Below are phonon-limited electron mobility at 300 K and basal-plane phonon-limited hole mobility at 300 K for 8 crystals of three elements. The values come from r2SCAN+D3(BJ) calculations run in VASP. The mobility also draws on other calculations: HSE06 bands from VASP, and GGA electron–phonon couplings from Quantum ESPRESSO. Mean atomic masses come from the formulas, not from the calculations.

```
crystal  structure  mean atomic mass (u)  electron mobility at 300 K (cm²/(V s))  basal-plane phonon-limited hole mobility at 300 K (cm²/(V s))
AlH2N         P3m1                 10.75                                    34.2                                                             26
InH2N         P3m1                 32.71                                   226.3                                                             19
Al2SeS         R3m                 41.25                                   122.0                                                              7
Ga2SeS         R3m                 62.62                                   102.4                                                             27
ZrSeS         P3m1                 67.42                                    30.5                                                             91
In2SeS         R3m                 85.17                                   719.7                                                             30
In2TeSe        R3m                109.05                                  1337.7                                                             90
WTeS           R3m                114.50                                   327.6                                                            207
```

Of all entries, WTeS shows the highest basal-plane phonon-limited hole mobility at 300 K (207 cm²/(V s)) and Al2SeS the lowest (7 cm²/(V s)). Crystals with a higher mean atomic mass mostly have a higher basal-plane phonon-limited hole mobility at 300 K as well. The tendency does not always hold. For Al2SeS, the mean atomic mass is higher than for AlH2N (41.25 u against 10.75 u), and still its basal-plane phonon-limited hole mobility at 300 K is lower (7 cm²/(V s) against 26 cm²/(V s)). Al2SeS 7 cm²/(V s), Ga2SeS 27 cm²/(V s), In2SeS 30 cm²/(V s). Down the group, the basal-plane phonon-limited hole mobility at 300 K rises at each step.